Using the unnamed code with HSEsol, the minimum direct gaps were calculated for 10 crystals that contain carbon. The table shows the results. The crystal structures were relaxed beforehand with PBE, a different method from the one used for these values. The mean atomic mass follows from the chemical formula alone and did not need any calculation.

| crystal | structure | minimum direct gap (eV) | mean atomic mass (u) |
|---|---|---|---|
| ZrSiC2 | P3m1 | 1.26 | 35.83 |
| TiSiC2 | Cm | 1.67 | 24.99 |
| Al2CO | P-6m2 | 2.77 | 20.49 |
| Si7SnC8 | R3m | 2.94 | 25.71 |
| GeC7 | P-43m | 3.44 | 19.59 |
| Si2SnCO8 | Cmmm | 3.61 | 26.24 |
| SiC | R3m | 3.90 | 20.05 |
| SiC | P6_3mc | 4.32 | 20.05 |
| SiC | wurtzite | 4.94 | 20.05 |
| CO2 | C222_1 | 9.10 | 14.67 |

On the whole, the minimum direct gap is smaller where the mean atomic mass is higher. The tendency does not hold for Si2SnCO8 and Al2CO: Si2SnCO8 has the higher mean atomic mass, 26.24 u against 20.49 u, but a larger minimum direct gap, 3.61 eV against 2.77 eV. Looking at the minimum direct gap column, the largest value belongs to CO2 (9.10 eV) and the smallest to ZrSiC2 (1.26 eV). A mean minimum direct gap of 5.16 eV is found for the 3 crystals that contain oxygen, and one of 3.21 eV for the others.